The following values of band gap and bulk modulus for 8 crystals of two elements are calculated, not measured. The calculations used rSCAN as implemented in GPAW 26.7.0. No calculation is needed for the mean atomic mass, which is determined by the formula.

```
crystal    structure  band gap (eV)  bulk modulus (GPa)  mean atomic mass (u)
ZnAu       CsCl type          0.000              135.12                131.18
BaSe       rock salt          2.300               38.56                108.15
LaZn       CsCl type          0.000               48.81                102.14
BaS        rock salt          2.494               44.46                 84.70
RbBr       rock salt          4.832               13.83                 82.69
InP      zinc blende          1.023               68.61                 72.90
AlAs     zinc blende          1.796               76.01                 50.95
CuCl     zinc blende          0.936               58.20                 49.50
```

Where the band gap is larger, the bulk modulus is usually lower, although the relation is not strict. AlAs does not follow this pattern: its band gap is larger than that of LaZn (1.796 eV against 0.000 eV), yet its bulk modulus is higher (76.01 GPa against 48.81 GPa). The highest bulk modulus here belongs to ZnAu (135.12 GPa), and the lowest to RbBr (13.83 GPa). Splitting the table, the 3 crystals that have the rock-salt structure give a mean bulk modulus of 32.28 GPa, while the others give 77.35 GPa.